Crystals that contain molybdenum, calculated volume per atom and density

For 9 crystals that contain molybdenum, UPET 0.3.1 calculations at the PET-OMat-S+D3(BJ) level give the volume per atom and density shown below. The mean atomic mass is derived from the formula alone.

\begin{tabular}{lrrrr}
\hline
crystal & structure & volume per atom (Å³) & mean atomic mass (u) & density (g/cm³) \\
\hline
NaLaMgMoO6 & F-43m & 11.944 & 37.8 & 5.26 \\
LaMgTlMoO6 & F-43m & 12.623 & 56.0 & 7.36 \\
W3MoS8 & Pmm2 & 17.604 & 75.3 & 7.11 \\
Mo2SeS3 & Imm2 & 18.025 & 61.2 & 5.64 \\
WMoTeS3 & Pm & 19.408 & 83.9 & 7.18 \\
Mo4Te3S5 & Cm & 19.925 & 77.2 & 6.44 \\
W3MoSe8 & P-6m2 & 19.940 & 106.6 & 8.88 \\
WMoTeSe3 & Pmn2\_1 & 21.067 & 107.4 & 8.46 \\
MoTeSe & P6\_3mc & 21.789 & 100.8 & 7.68 \\
\hline
\end{tabular}

The volume per atom is mostly larger where the mean atomic mass is higher. Against this tendency, the mean atomic mass of W3MoS8 exceeds that of Mo2SeS3 (75.3 u against 61.2 u), while its volume per atom is smaller: 17.604 Å³ against 18.025 Å³.

Mean volume per atom: 20.547 Å³ for the 4 crystals that contain tellurium, 16.027 Å³ for the rest. Volume per atom ranges from 11.944 Å³ for NaLaMgMoO6 to 21.789 Å³ for MoTeSe.

These calculations do not show whether all of these crystals can be made. Some exist only on paper.